Density, mean nearest-neighbour distance and minimum direct gap across crystals that contain lithium

This table covers 13 crystals that contain lithium. It shows density, mean nearest-neighbour distance and minimum direct gap. These were computed with SCAN, using GPAW. Mean atomic mass comes from the formula alone. No calculation is needed.

| crystal | mean atomic mass (u) | density (g/cm³) | mean nearest-neighbour distance (Å) | minimum direct gap (eV) |
|---|---|---|---|---|
| LiScO2 (P-6m2) | 21.0 | 3.07 | 2.0487 | 3.52 |
| LiAlGe (half-Heusler) | 35.5 | 3.32 | 2.5877 | 1.76 |
| LiCl (wurtzite) | 21.2 | 1.73 | 2.3644 | 6.61 |
| Li3Sb (Fm-3m) | 35.6 | 3.38 | 2.8342 | 2.74 |
| LiScS2 (R-3m) | 29.0 | 2.69 | 2.5970 | 2.86 |
| LiGaS2 (R-3m) | 35.2 | 3.55 | 2.5048 | 1.96 |
| Li3AuO (Pm-3m) | 46.8 | 6.35 | 2.1329 | 1.57 |
| LiS (P-62m) | 19.5 | 1.91 | 2.3684 | 1.81 |
| Li3Bi (P6_3/mmc) | 57.4 | 4.52 | 2.7646 | 1.12 |
| LiF (rock salt) | 13.0 | 2.67 | 2.0059 | 10.07 |
| Li2HCl (R-3m) | 12.6 | 1.60 | 2.3134 | 4.64 |
| LiI (rock salt) | 66.9 | 4.07 | 3.0105 | 5.10 |
| Li3Sb (P6_3/mmc) | 35.6 | 3.01 | 2.7033 | 2.27 |

As a rule, a higher mean atomic mass comes with a larger mean nearest-neighbour distance. The rule is not strict. The tendency does not hold for Li3AuO and LiScS2. The mean atomic mass is 46.8 u for Li3AuO and 29.0 u for LiScS2. The mean nearest-neighbour distance is 2.1329 Å for Li3AuO and 2.5970 Å for LiScS2, so smaller for Li3AuO.